**Tabulated bulk modulus, elastic constant C13 and volume per atom for crystals of three elements**

The following table gives the calculated bulk modulus, elastic constant C13 and volume per atom of 15 crystals of three elements. The calculations were carried out with MACE-MPA-0 in MACE 0.3.16.

| crystal | bulk modulus (GPa) | C13 (GPa) | volume per atom (Å³) |
|---|---|---|---|
| TaNb5N6 (P-62m) | 406.5 | 248 | 10.92 |
| HfTi5N6 (P-31m) | 270.5 | 157 | 10.25 |
| TiCrN2 (P6_3/mmc) | 224.4 | 159 | 9.09 |
| CoNi6Pt (P4/mmm) | 221.7 | 177 | 11.62 |
| Co4Ni3Mo (P-4m2) | 214.8 | 159 | 11.36 |
| FeNi2Pd (I4/mmm) | 184.8 | 155 | 12.42 |
| Sc3InO6 (R3) | 163.8 | 102 | 12.31 |
| Ti2AlCo (P4/mmm) | 138.2 | 145 | 14.42 |
| MgZn4O5 (R3m) | 127.0 | 82 | 12.38 |
| YSb5O12 (R-3m) | 94.0 | 51 | 14.19 |
| Ni4Sb3S5 (R3) | 92.3 | 71 | 17.08 |
| MnCdO2 (R3m) | 91.3 | 68 | 15.57 |
| Zn4CdS5 (R3m) | 65.0 | 39 | 21.33 |
| BeHgS2 (R3m) | 61.8 | 45 | 20.20 |
| TlCuTe2 (P-4m2) | 37.0 | 32 | 32.50 |

The elastic constant C13 ranges from 32 GPa for TlCuTe2 to 248 GPa for TaNb5N6. As a rule, though not without exceptions, the crystals with the higher elastic constants C13 are also those with the higher bulk moduli. The tendency does not hold for CoNi6Pt and HfTi5N6. Here CoNi6Pt has the higher elastic constant C13 (177 GPa, against 157 GPa for HfTi5N6), but its bulk modulus, 221.7 GPa, is lower than the 270.5 GPa found for HfTi5N6. Averaged over the 3 crystals that contain nitrogen, the elastic constant C13 amounts to 188 GPa. For the rest of the table the corresponding mean is 94 GPa.